### Point defects in crystals that contain fluorine: change in volume per atom and distance to the site's neighbours

We calculate the change in volume per atom and distance to the site's neighbours of 11 point defects in crystals that contain fluorine with SevenNet-0, running SevenNet 0.13.0, and collect the results in this table.

```
crystal    crystal structure                                                                defect  change in volume (%)  mean distance to neighbours (Å)
Li2AgF4                 C2/c                                                              12.5% Mg                   1.6                            2.013
InF3                    R-3c                                            Ga-doped, cell of 32 atoms                  −3.4                            1.934
BaMgCl2F2                 Cm                                            Se-doped, cell of 24 atoms                   0.7                            2.609
KBe2BO3F2                R32                                            Ge-doped, cell of 36 atoms                   3.0                            1.773
Mg3ZnF8                 C2/m                                                              16.7% Na                   4.2                            2.225
SrCaF4                  R-3m                                            Lu-doped, cell of 24 atoms                   0.9                            2.272
Cs3AlF6                Fm-3m                                             H-doped, cell of 40 atoms                   0.3                            1.764
MgF2                    Pa-3                                                                25% Cu                   1.7                            2.073
CaClF                   Pmmn                     12.5% Se, +1.2% biaxial strain in the (100) plane                   0.7                            3.236
ZrTiF6                 Fm-3m                                            Sc-doped, cell of 32 atoms                  −1.9                            2.057
Cs2ClF                  R-3m  Ba-doped, −1.2% biaxial strain in the (0001) plane, cell of 28 atoms                  −0.9                            2.873
```

H-doped Cs3AlF6 shows the smallest distance to the site's neighbours (1.764 Å), while CaClF with 12.5% Se shows the largest (3.236 Å). Knowing the change in volume per atom of a crystal here tells little about its distance to the site's neighbours. The 3 crystals that contain chlorine have a mean distance to the site's neighbours of 2.906 Å. The others average 2.014 Å.